The formation energy and effective electron mass in this table were calculated for 8 crystals of space group Cm with r2SCAN. The calculations were run in GPAW 26.7.0.

| crystal | formation energy (eV/atom) | electron mass (mₑ) |
|---|---|---|
| Y3AlInN5 | -1.32 | 0.43 |
| Hf2Pt2SeS7 | -1.03 | 0.43 |
| ScInN2 | -1.03 | 0.54 |
| Mg3Sc2Al3InO12 | -3.12 | 0.44 |
| YSc3Al2N6 | -1.72 | 0.70 |
| NaLaZrHfO6 | -3.49 | 0.99 |
| ScNb2AlO8 | -3.21 | 1.16 |
| MgCd2HgTe2S2 | -0.70 | 0.13 |

As a rule, though with some exceptions, the crystals with the larger effective electron masses have the lower formation energies. ScInN2 goes against this trend. Its effective electron mass is larger than that of Y3AlInN5, 0.54 mₑ against 0.43 mₑ. Yet its formation energy is higher, -1.03 eV/atom against -1.32 eV/atom. Averaged over the 3 crystals that contain oxygen, the effective electron mass is 0.86 mₑ, compared with 0.45 mₑ for the rest. ScNb2AlO8 shows the largest effective electron mass in the table (1.16 mₑ), while the smallest belongs to MgCd2HgTe2S2 (0.13 mₑ). Whether each of these crystals can actually be made is not decided by such calculations, and some exist only on paper.